The table below summarises the volume per atom and band gap of 12 crystals that contain bromine. All values were obtained from PBE+D3(BJ) calculations performed in Quantum ESPRESSO 7.5. Calculations of this sort leave open whether every crystal here can be made, and some remain purely theoretical.

| crystal | structure | volume per atom (Å³) | band gap (eV) |
|---|---|---|---|
| RbPbBr3 | cubic perovskite | 40.870 | 1.603 |
| RbBr | rock salt | 40.287 | 4.361 |
| BiBr3 | P-3 | 37.645 | 2.785 |
| CdHgI2Br2 | P-4m2 | 36.659 | 1.195 |
| Cs2TeBr6 | Fm-3m | 36.609 | 1.947 |
| Cs2TeBr3Cl3 | Fmm2 | 34.597 | 2.128 |
| LaBr2 | P6_3/mmc | 32.822 | 0.000 |
| Cd2Br3Cl | Fmm2 | 32.250 | 2.452 |
| HgPBr | Cm | 28.467 | 0.000 |
| Ag2IBr | P4mm | 27.722 | 1.013 |
| Zn2AsBr | R3m | 24.850 | 0.000 |
| CdGeBr2O2 | Pmm2 | 19.104 | 0.000 |

Across the table, the volume per atom spans from 19.104 Å³ in CdGeBr2O2 up to 40.870 Å³ in RbPbBr3. On the whole, the data show a positive tendency, with a larger band gap mostly found alongside a larger volume per atom. CdHgI2Br2 and Cd2Br3Cl run counter to this tendency. The volume per atom of CdHgI2Br2 (36.659 Å³) exceeds that of Cd2Br3Cl (32.250 Å³), whereas the band gap of CdHgI2Br2 (1.195 eV) is smaller than that of Cd2Br3Cl (2.452 eV). The volume per atom of LaBr2 (32.822 Å³) is very close to that of Cd2Br3Cl (32.250 Å³), whereas their band gaps are distinctly different, at 0.000 eV and 2.452 eV respectively.